Logged here are 9 crystals of space group I-42d with their band gap and volume per atom, computed at the PBE0 level using the unnamed code.

| crystal | band gap (eV) | volume per atom (Å³) |
|---|---|---|
| CuBSe2 | 3.1 | 17.0 |
| AlCuSe2 | 3.0 | 21.9 |
| ZnGeP2 | 2.6 | 20.1 |
| CdGeP2 | 2.3 | 22.4 |
| GaCuSe2 | 2.0 | 22.1 |
| ZnGeAs2 | 1.6 | 22.7 |
| InCuSe2 | 1.5 | 24.8 |
| ZnPbP2 | 1.2 | 23.9 |
| ZnGeSb2 | 1.1 | 28.6 |

Volume per atom runs from 17.0 Å³ for CuBSe2 up to 28.6 Å³ for ZnGeSb2. On the whole, crystals with a larger volume per atom have a smaller band gap. The tendency is not without exceptions. AlCuSe2 goes against this: its volume per atom is larger than that of ZnGeP2 (21.9 Å³ against 20.1 Å³), yet its band gap is larger (3.0 eV against 2.6 eV). With just one element replaced by the next in its group, the volume per atom goes up step by step: AlCuSe2 21.9 Å³, GaCuSe2 22.1 Å³, InCuSe2 24.8 Å³.